## Films that contain titanium and their surface energy and density of states near the Fermi level

I ran 11 films that contain titanium through the unnamed code at the r2SCAN level. The table gives their surface energy and density of states near the Fermi level.

```
crystal,crystal structure,film,surface energy (J/m²),DOS within 0.2 eV of the Fermi level (states/eV per atom)
TiTa3(110),Fm-3m,9.3 Å,2.353,1.480
TiMo(010),Cmmm,11.7 Å,2.342,1.102
Ti2N(001),rutile,9.1 Å,2.923,0.826
ZrTiSi2(100),P2_1/m,10.3 Å,1.858,0.520
TiNiSi4(11-20),R-3m,5.5 Å,1.617,0.485
TiTaAl4(010),Amm2,9.7 Å,1.937,0.482
TiPtSi2(010),Pmc2_1,18.7 Å,1.385,0.469
TiPt3(111),Cu3Au type,11.3 Å,1.883,0.431
LaTiO3(100),Pnma,11.2 Å,1.263,0.425
TiN(110),rock salt,9.0 Å,2.910,0.371
TiRu2Si(110),Heusler,14.7 Å,2.697,0.279
```

The highest density of states near the Fermi level in the table belongs to TiTa3(110) (1.480 states/eV per atom). The lowest belongs to TiRu2Si(110) (0.279 states/eV per atom). In this set, surface energy and density of states near the Fermi level look unrelated.